Crystals of three elements compared by mean nearest-neighbour distance, density of states near the Fermi level and formation energy

The table lists the mean nearest-neighbour distance, density of states near the Fermi level and formation energy of 7 crystals of three elements, calculated with optB88-vdW in CP2K.

| crystal | mean nearest-neighbour distance (Å) | DOS within 0.2 eV of the Fermi level (states/eV per atom) | formation energy (eV/atom) |
|---|---|---|---|
| GeSeS (P2_1/m) | 2.51 | 0.14 | -0.217 |
| WSi3C4 (P3m1) | 1.91 | 0.29 | 0.019 |
| TaWSe4 (P-6m2) | 2.59 | 0.44 | -0.678 |
| ZrW2N3 (P-3m1) | 2.18 | 0.46 | -0.720 |
| TaMoN2 (P-6m2) | 2.21 | 0.48 | -0.960 |
| TaPtS4 (P2/m) | 2.45 | 0.58 | -0.813 |
| TiMoS4 (Cm) | 2.43 | 0.62 | -1.183 |

The formation energy tends to fall as the density of states near the Fermi level rises. The tendency does not hold for WSi3C4 and GeSeS. Although WSi3C4 has the higher density of states near the Fermi level of the two (0.29 states/eV per atom, 0.14 states/eV per atom), its formation energy of 0.019 eV/atom is higher than the -0.217 eV/atom of GeSeS.